Computed formation energy and lattice parameter a across crystals of space group P2_13 that contain germanium

This entry collects 9 crystals of space group P2_13 that contain germanium. For each one, the formation energy and lattice parameter a were calculated with r2SCAN, and the runs were done in VASP 6.6.1.

```
crystal  formation energy (eV/atom)   a (Å)
CuGe                         0.2965  4.9049
ReGe                         0.1494  4.9009
CoGe                        −0.0623  4.5842
MoGe                        −0.0804  4.9732
RuGe                        −0.2712  4.8567
TiGe                        −0.4713  5.0707
RhGe                        −0.4946  4.9077
BaPtGe                      −1.0301  6.7904
WGeO4                       −1.8895  7.2718
```

Crystals with a larger lattice parameter a tend to have a lower formation energy, though the trend has exceptions. There are exceptions, CuGe among them. Its lattice parameter a (4.9049 Å) is larger than that of CoGe (4.5842 Å), while its formation energy (0.2965 eV/atom) is higher than that of CoGe (−0.0623 eV/atom).